### Crystals of space group P4/nmm and their net spin moment per atom and mean nearest-neighbour distance

Listed here are 9 crystals of space group P4/nmm together with their net spin moment per atom and mean nearest-neighbour distance, each value having been calculated at the r2SCAN level in the unnamed plane-wave code.

```
crystal     net moment per atom (μB)  mean nearest-neighbour distance (Å)
CrWPO                          0.000                                2.204
CrWAsO                         0.000                                2.266
CrWSbO                         0.000                                2.363
NiRuGe                         0.554                                2.406
ZnFe2Co4Si                     1.318                                2.407
LaMnPO                         0.000                                2.408
DyPt2Si2                       0.933                                2.571
VAu                            0.447                                2.669
NaEuInHg                       1.791                                3.273
```

- Averaged over the 4 crystals that contain oxygen, the net spin moment per atom is 0.000 μB. For the remaining crystals the average is 1.009 μB.
- As a rule, those crystals whose net spin moment per atom is larger also have a mean nearest-neighbour distance that is larger.
- Not every crystal fits. ZnFe2Co4Si has a larger net spin moment per atom than VAu (1.318 μB against 0.447 μB), but a smaller mean nearest-neighbour distance (2.407 Å against 2.669 Å).